The table below gives calculated values of the change in volume per atom and distance to the site's neighbours for 18 point defects in crystals that contain vanadium. All calculations used PET-MAD-S 1.6 as implemented in UPET.

```
crystal     crystal structure                                                                defect  change in volume (%)  mean distance to neighbours (Å)
TaV2MoSi4                Pmm2                                                                25% Zr                 5.320                           2.8321
V3Ge                    Pm-3n                                            Si-doped, cell of 32 atoms                -0.491                           2.6131
TaV2              cubic Laves                                            Zr-doped, cell of 24 atoms                 1.315                           3.0171
V2B3                     Cmcm                                                               8.33% C                -0.763                           1.6688
V3Ir                    Pm-3n                                                              12.5% Ni                -0.837                           2.6194
VC                  rock salt                                             N-doped, cell of 32 atoms                -0.102                           2.1282
Ta3Nb3V2N8               P3m1                                                               12.5% B                 2.120                           2.2952
ZrVN2                   P-3m1  Ta-doped, −4.5% biaxial strain in the (0001) plane, cell of 36 atoms                -0.225                           2.2444
VN                  NiAs type                                                               12.5% O                 0.829                           2.1007
V2CN                   P4/mmm                                                               12.5% B                 0.490                           2.0838
VO                  rock salt                                            Mo-doped, cell of 32 atoms                 4.611                           2.3946
V                         bcc                                            Ag-doped, cell of 54 atoms                 0.365                           2.6791
VWN2                     Pmm2                                                                25% Sn                 3.561                           2.2904
Ta2V3Mn                  R-3m                                                                25% Ti                -0.512                           2.9388
ScVC2                    R-3m                                                              14.3% Ti                -1.198                           2.1912
TaNbVC3                  P3m1                                            Mo-doped, cell of 24 atoms                 1.148                           2.1802
ZrV2                 I4_1/amd                     12.5% Hf, −1.2% biaxial strain in the (001) plane                -0.137                           3.0536
TaVC2                  P4/mmm                                             B-doped, cell of 32 atoms                 0.432                           2.1622
```

Of all entries, ZrV2 with 12.5% Hf has the largest distance to the site's neighbours (3.0536 Å) and V2B3 with 8.33% C the smallest (1.6688 Å). Within this set, the change in volume per atom shows no evident dependence on the distance to the site's neighbours. Separating the 5 crystals that contain carbon from the rest gives mean distances to the site's neighbours of 2.1491 Å and 2.5190 Å, respectively.